## Calculated band gap, electronic permittivity and volume per atom of crystals that contain oxygen

The table below lists the band gap, electronic permittivity and volume per atom of 6 crystals that contain oxygen, as I calculated them with PBEsol in VASP 6.6.1. The mean atomic mass is listed for reference and follows from the formula alone.

| crystal | band gap (eV) | electronic relative permittivity | mean atomic mass (u) | volume per atom (Å³) |
|---|---|---|---|---|
| Sr3HfTi2O9 (P-3m1) | 2.21 | 5.574 | 45 | 12.438 |
| SrCaZrTiO6 (F-43m) | 2.43 | 5.353 | 36 | 12.722 |
| HfTiPb2O6 (R3m) | 2.51 | 6.901 | 74 | 13.105 |
| LuAl2InO6 (R3) | 2.86 | 4.116 | 44 | 10.121 |
| Ba2TaAlO6 (Fm-3m) | 3.57 | 4.712 | 58 | 12.638 |
| ZrTiSi2O8 (P-4m2) | 4.12 | 2.454 | 27 | 21.968 |

The band gap ranges from 2.21 eV for Sr3HfTi2O9 to 4.12 eV for ZrTiSi2O8. I find that a higher electronic permittivity usually goes with a smaller band gap here. The tendency does not hold for HfTiPb2O6 and Sr3HfTi2O9. The electronic permittivity of HfTiPb2O6 is higher (6.901 against 5.574), but its band gap (2.51 eV) is larger than that of Sr3HfTi2O9 (2.21 eV).